For 9 crystals of space group P6_222, the density and volume per atom listed here were obtained from calculations with PET-OMAD-S, carried out in UPET 0.3.1. The values of mean atomic mass are taken from the formula of each crystal and were not calculated.

```
crystal  density (g/cm³)  mean atomic mass (u)  volume per atom (Å³)
ZnTe               6.362                  96.5                 25.19
SnO2               3.707                  50.2                 22.51
ZnSe               5.942                  72.2                 20.17
LaPt2B            12.981                 135.0                 17.27
Mg2Ni              3.572                  35.8                 16.63
NbSi2              5.730                  49.7                 14.40
SiO2               2.400                  20.0                 13.86
MoC2               7.716                  40.0                  8.61
CO2                3.023                  14.7                  8.06
```

In general, a larger volume per atom is accompanied by a higher mean atomic mass, though the relation is not strict. An exception is found in SnO2 and LaPt2B. The volume per atom of SnO2 is larger (22.51 Å³ against 17.27 Å³), but its mean atomic mass, at 50.2 u, is lower than that of LaPt2B, at 135.0 u.